# Data on phosphorus-doped crystals: change in volume per atom and distance to the site's neighbours

The table below lists the change in volume per atom and distance to the site's neighbours of 8 phosphorus-doped crystals, all calculated with PBEsol in GPAW.

| crystal | crystal structure | defect | change in volume (%) | mean distance to neighbours (Å) |
|---|---|---|---|---|
| MgSc2Se4 | I4_1/amd | P-doped, cell of 28 atoms | −0.64 | 2.564 |
| CsMo3Se3 | P6_3/m | P-doped, cell of 28 atoms | −0.38 | 2.517 |
| Si3Ge5Sn2 | R3m | P-doped, cell of 30 atoms | −0.55 | 2.465 |
| SiGe7 | R3m | P-doped, cell of 32 atoms | 0.37 | 2.434 |
| Si | P6_3/mmc | P-doped, cell of 36 atoms | −0.64 | 2.338 |
| Si2GeC | P-4m2 | P-doped, cell of 32 atoms | −1.20 | 2.256 |
| Si4SnC5 | R3m | P-doped, cell of 40 atoms | 2.85 | 2.194 |
| Ge7C | P3m1 | P-doped, cell of 32 atoms | −0.50 | 1.854 |

The values give no clear sign that the distance to the site's neighbours depends on the change in volume per atom here.